The table lists the band gap, ionisation energy and electron affinity of 13 films with (110) faces, all calculated with PBE0@PBE in GPAW. Structures used here come from earlier relaxations with PBEsol.

| crystal | crystal structure | film | band gap (eV) | ionisation energy (eV) | electron affinity (eV) |
|---|---|---|---|---|---|
| In2SbP(110) | – | 8 Å, Sb at the surface | 1.7 | 4.91 | 3.175 |
| Pb2SeS(110) | P2/m | 11.0 Å | 1.9 | 5.51 | 3.643 |
| BAs(110) | zinc blende | 6.8 Å | 1.8 | 5.98 | 4.130 |
| CsI(110) | CsCl type | 19.1 Å | 5.2 | 6.03 | 0.835 |
| SiC(110) | zinc blende | 9.3 Å, H-capped | 3.6 | 6.08 | 2.466 |
| ZnSe(110) | zinc blende | 8.0 Å | 3.6 | 6.78 | 3.137 |
| RbBr(110) | rock salt | 14.5 Å | 5.7 | 6.79 | 1.088 |
| HfSiO4(110) | F-43m | 8.7 Å | 3.3 | 7.56 | 4.274 |
| Na2BrCl(110) | P4/mmm | 14.4 Å | 6.6 | 7.86 | 1.259 |
| BN(110) | zinc blende | 12.7 Å | 4.7 | 7.96 | 3.275 |
| Si2N2O(110) | Cmc2_1 | 18.8 Å | 6.1 | 8.11 | 2.063 |
| Ta2O5(110) | Cmmm | 7.3 Å | 5.3 | 8.22 | 2.913 |
| CdF2(110) | fluorite | 21.0 Å | 5.8 | 9.44 | 3.682 |

No crystal in the table exceeds the band gap of Na2BrCl(110), and none falls below that of In2SbP(110). The table shows a tendency for the ionisation energy to rise along with the band gap. An exception appears between CsI(110) (band gap 5.2 eV, ionisation energy 6.03 eV) and HfSiO4(110) (band gap 3.3 eV, ionisation energy 7.56 eV). The band gap is larger for CsI(110), but its ionisation energy is lower. A similar band gap does not guarantee a similar ionisation energy. CsI(110) and Ta2O5(110) have band gaps of 5.2 eV and 5.3 eV but ionisation energies of 6.03 eV and 8.22 eV.